We ran PBEsol calculations in VASP 6.6.1 on 14 crystals that contain boron and collected their effective electron mass, Poisson's ratio and shear modulus in the table below.

```
crystal            electron mass (mₑ)  Poisson's ratio  shear modulus (GPa)
ScBO3 (R-3c)                    1.421             0.30                 80.7
LiSnBO4 (I-4)                   0.538             0.29                 40.5
B8P7N (P3m1)                    0.523             0.14                170.5
Cu2B2SeS3 (C2)                  0.435             0.28                 62.6
AlBP2 (P3m1)                    0.411             0.23                 71.5
B3P2N (Imm2)                    0.381             0.15                190.1
B3P2N (Cmc2_1)                  0.366             0.15                183.3
B6SbAsP4 (C222)                 0.339             0.15                136.8
B5SbAs2P2 (Imm2)                0.335             0.16                125.8
B3SbAsP (Cm)                    0.294             0.16                118.9
BAs (zinc blende)               0.290             0.15                127.8
InB3P4 (I-42m)                  0.280             0.21                 93.9
B3AsN2 (I-4m2)                  0.267             0.16                221.1
B6Bi (R-3m)                     0.152             0.18                122.3
```

- The Poisson's ratio ranges from 0.14 for B8P7N up to 0.30 for ScBO3.
- Where the Poisson's ratio is higher, the shear modulus is usually lower.
- An exception to watch for is B3AsN2. Its Poisson's ratio of 0.16 is above the 0.15 of B6SbAsP4, and still its shear modulus (221.1 GPa) is higher than that of B6SbAsP4 (136.8 GPa).